The table below gives the density of states near the Fermi level and distance to the site's neighbours of 17 point defects in crystals that contain nitrogen, which I calculated with PBE in VASP.

| crystal | crystal structure | defect | DOS within 0.4 eV of the Fermi level (states/eV per atom) | mean distance to neighbours (Å) |
|---|---|---|---|---|
| Ta2NbN3 | P-6 | 16.7% Zr | 0.12 | 2.110 |
| Ti2InN | P6_3/mmc | 25% C | 0.50 | 2.120 |
| Ta3NbN4 | Pm | 16.7% Zr | 0.32 | 2.185 |
| TaNb3N4 | P-6m2 | V-doped, cell of 32 atoms | 0.12 | 2.193 |
| TaWN2 | Pmc2_1 | 12.5% C | 0.33 | 2.220 |
| Zr2HfTiN4 | P4/mmm | 12.5% W | 0.39 | 2.229 |
| Hf3TiCN3 | R3m | 8.33% B | 0.29 | 2.250 |
| Li3FeN2 | Ibam | Cu-doped, cell of 24 atoms | 0.38 | 2.276 |
| HfWN2 | P-6m2 | 5.56% O | 0.25 | 2.280 |
| CrFeN2 | P3m1 | 12.5% S | 0.73 | 2.282 |
| TaNbCN | P3m1 | 25% O, −0.5% biaxial strain in the (0001) plane | 0.37 | 2.284 |
| Ti2VCN2 | P-3m1 | Bi-doped, cell of 24 atoms | 0.45 | 2.298 |
| Hf3CN2 | P-3m1 | 8.33% Zr, +0.8% biaxial strain in the (0001) plane | 0.28 | 2.307 |
| Zr3HfN4 | P-6m2 | O-doped, cell of 32 atoms | 0.28 | 2.330 |
| WMoN2 | Pmm2 | 12.5% S | 0.56 | 2.361 |
| Ga2AsN | P3m1 | 25% Ge | 0.15 | 2.457 |
| W4MoN5 | Amm2 | 10% S | 0.48 | 2.572 |

- W4MoN5 with 10% S has the largest distance to the site's neighbours in the table, at 2.572 Å, and Ta2NbN3 with 16.7% Zr the smallest, at 2.110 Å.
- In this set, knowing the density of states near the Fermi level of a crystal tells little about its distance to the site's neighbours.
- Averaged over the 5 crystals that contain tantalum, the distance to the site's neighbours is 2.198 Å. For the rest it is 2.313 Å.